Crystals that contain germanium, calculated mean nearest-neighbour distance and density

The mean nearest-neighbour distance and density of 19 crystals that contain germanium were calculated with PBE, using VASP, and are given in the table.

| crystal | structure | mean nearest-neighbour distance (Å) | density (g/cm³) |
|---|---|---|---|
| GeSn6Pb9 | R3m | 2.918 | 6.9 |
| NaGe | I4_1/acd | 2.674 | 2.4 |
| TiNbSiGe | Pmmm | 2.632 | 6.3 |
| SiGe2Sn3 | Imm2 | 2.631 | 5.0 |
| MnGeS2 | C2/m | 2.616 | 4.3 |
| K2Ge2CS | P3m1 | 2.556 | 3.4 |
| Pd3PtGe4 | Pm | 2.516 | 10.0 |
| NiIr3Si2Ge2 | Fmm2 | 2.492 | 12.3 |
| Si3Ge3Sn2 | Pm | 2.488 | 4.4 |
| Pt2Ge | Pnma | 2.483 | 16.0 |
| Si3Ge5Sn2 | Imm2 | 2.466 | 4.6 |
| SiGe5 | P-62m | 2.438 | 4.7 |
| Ti3Ni3Si2Ge | P-6 | 2.436 | 6.1 |
| Si5Ge2Pb | R3m | 2.419 | 4.4 |
| SiGe | Iba2 | 2.397 | 4.2 |
| Si2Ge2SnC | Imm2 | 2.132 | 4.7 |
| Si5Ge3C4 | Pm | 1.938 | 4.1 |
| HfGeN2O | Cm | 1.860 | 6.1 |
| ZrTiGe4O12 | C2 | 1.781 | 4.1 |

In this set, mean nearest-neighbour distance does not follow density in any clear way. The mean nearest-neighbour distance of GeSn6Pb9, 2.918 Å, is the largest in the table. That of ZrTiGe4O12, 1.781 Å, is the smallest.